**Net spin moment per atom, degree of spin polarisation near the Fermi level and formation energy of crystals that contain cobalt: calculated values**

Scope: 13 crystals that contain cobalt. Quantities: net spin moment per atom, degree of spin polarisation near the Fermi level and formation energy. Method: PBEsol, run in GPAW 26.7.0. Mean atomic mass is derived from the formula, not from the calculations.

| crystal | structure | net moment per atom (μB) | degree of spin polarisation (%) | formation energy (eV/atom) | mean atomic mass (u) |
|---|---|---|---|---|---|
| Fe2CoCu | Pmmm | 1.56 | 31.2 | 0.10 | 59 |
| Co3Ni | P-6m2 | 1.38 | 67.3 | 0.00 | 59 |
| Co6NiAg | P-6m2 | 1.37 | 62.6 | 0.18 | 65 |
| Co2Rh | C2/m | 1.21 | 16.0 | 0.08 | 74 |
| Co4NiPd3 | Amm2 | 1.09 | 70.6 | 0.07 | 77 |
| CoNi4 | C2/m | 0.84 | 75.0 | 0.00 | 59 |
| Co3Cu4Pt | P3m1 | 0.60 | 47.3 | 0.08 | 78 |
| Zn2Co6SeC | P4/mmm | 0.46 | 42.8 | 0.47 | 58 |
| TaCo4W | F-43m | 0.15 | 12.3 | -0.13 | 100 |
| LaCoCuSi2 | I-4m2 | 0.13 | 23.2 | -0.63 | 64 |
| Al3Co | P-3m1 | 0.11 | 21.3 | -0.14 | 35 |
| Li6CoSn2 | P-62m | 0.10 | 60.0 | -0.05 | 38 |
| CoSi | Pnma | 0.09 | 10.7 | -0.60 | 44 |

The net spin moment per atom and the formation energy tend to rise together. Where the net spin moment per atom is larger, the formation energy is mostly higher. Compare Co3Ni and Zn2Co6SeC. The net spin moment per atom is 1.38 μB for Co3Ni and 0.46 μB for Zn2Co6SeC, and the formation energy is 0.00 eV/atom for Co3Ni and 0.47 eV/atom for Zn2Co6SeC. The crystal with the larger net spin moment per atom thus has the lower formation energy, against the tendency.